# Electron affinity, ionisation energy and band gap calculated for films with (110) faces that contain arsenic

What follows is a table of 9 films with (110) faces that contain arsenic. The electron affinity, ionisation energy and band gap given for each were calculated in VASP 6.6.1 with r2SCAN. A word on the structures: they were relaxed with PBEsol before the calculations reported here.

| crystal | crystal structure | film | electron affinity (eV) | ionisation energy (eV) | band gap (eV) |
|---|---|---|---|---|---|
| Be5Sn5Sb6As4(110) | – | 11 Å, As at the surface | 4.66 | 4.8 | 0.171 |
| AgAsPI(110) | Pmm2 | 5.5 Å | 4.35 | 4.9 | 0.546 |
| ZnSnSbAs(110) | – | 9 Å, As at the surface | 4.48 | 4.9 | 0.447 |
| InAs(110) | – | 11 Å, As at the surface | 4.09 | 5.1 | 1.000 |
| GaAs(110) | zinc blende | 22.0 Å | 4.00 | 5.1 | 1.132 |
| Sb2AsS2(110) | C2/m | 14.7 Å | 4.79 | 5.2 | 0.432 |
| Al2SbAs(110) | – | 9 Å, As at the surface | 4.17 | 5.2 | 1.065 |
| AlAs(110) | zinc blende | 18.1 Å | 4.38 | 5.6 | 1.250 |
| Al2AsP(110) | – | 8 Å, P at the surface | 4.28 | 5.8 | 1.529 |

On the whole, the band gap is larger where the ionisation energy is higher. This is a tendency, not a strict law. Sb2AsS2(110) is an exception: its ionisation energy is higher than that of AgAsPI(110) (5.2 eV against 4.9 eV), yet its band gap is smaller, 0.432 eV against 0.546 eV. The largest band gap in the table belongs to Al2AsP(110) (1.529 eV), the smallest to Be5Sn5Sb6As4(110) (0.171 eV). The 3 crystals that contain aluminium have a mean band gap of 1.281 eV, the others one of 0.621 eV.